**Table of density and formation energy: crystals that contain tellurium**

For 13 crystals that contain tellurium, unnamed-code calculations at the HSE06 level give the density and formation energy shown below. The mean atomic mass is derived from the formula alone.

```
crystal,structure,density (g/cm³),formation energy (eV/atom),mean atomic mass (u)
Al6Ag2AsP3Te4,Fmm2,4.288,-0.55,65.99
Al6Ag2As3PTe4,Fmm2,4.518,-0.54,71.49
Sn4TeSeS6,R3m,4.775,-0.37,72.81
Mn2GaAgTe4,I-42m,5.205,-0.56,99.73
AlGa2Cd3Sb3Te3,Cm,5.423,-0.39,104.31
LiAl3Ag2Te6,P31m,5.530,-0.48,89.10
CdAg2SnTe3S,Cm,5.679,-0.34,107.71
CdCu2PbTeS3,Cm,5.749,-0.36,83.81
AlGa2Cd3Bi3Te3,Cm,6.231,-0.30,126.12
Ag2HgSiTe4,I-42m,6.257,-0.20,119.35
CdAu2SnTe4,I-42m,7.092,-0.25,141.93
Pb6Te3Se2S,Pmm2,7.919,-0.50,151.33
Pt4GeTe5,R-3m,11.406,-0.22,149.09
```

The formation energy is mostly higher where the density is higher. Compare Pb6Te3Se2S with CdAg2SnTe3S. With 7.919 g/cm³, Pb6Te3Se2S has the higher density (against 5.679 g/cm³), yet its formation energy of −0.50 eV/atom is lower than the −0.34 eV/atom of CdAg2SnTe3S. Calculations of this kind leave open whether all these crystals can be made. Some of them exist only on paper.